# Results: elastic constant C44 and shear modulus of crystals that contain antimony

For 10 crystals that contain antimony, the elastic constant C44 and shear modulus were computed with PET-OMat-S using UPET 0.3.1, and the results are collected in the following table.

```
crystal            C44 (GPa)  shear modulus (GPa)
VAlSb (P3_112)          81.3                 84.0
FeNi2SbO6 (R3)          75.3                 78.3
NiAuSb2 (P-3m1)         25.0                 29.6
Cr2Pt2SnSb (R3m)        25.5                 28.1
Ni2CuSb (Heusler)       74.3                 25.8
AlGaIn2Sb4 (I-4)        28.9                 22.2
Cu3SbTe4 (Pm-3m)        10.3                 20.6
Ga3In4Sb7 (R3m)         17.6                 19.8
AlIn4Sb5 (R3m)          15.9                 17.9
ScAlSb2 (P3m1)           5.1                  9.2
```

The lowest shear modulus was calculated for ScAlSb2, 9.2 GPa, whereas VAlSb reaches the highest shear modulus in the set, 84.0 GPa. A broad positive relation between shear modulus and elastic constant C44 is observed: a higher shear modulus mostly goes with a higher elastic constant C44. This does not hold for NiAuSb2 compared with Ni2CuSb. With a higher shear modulus, 29.6 GPa versus 25.8 GPa, NiAuSb2 nonetheless has a lower elastic constant C44, 25.0 GPa versus 74.3 GPa.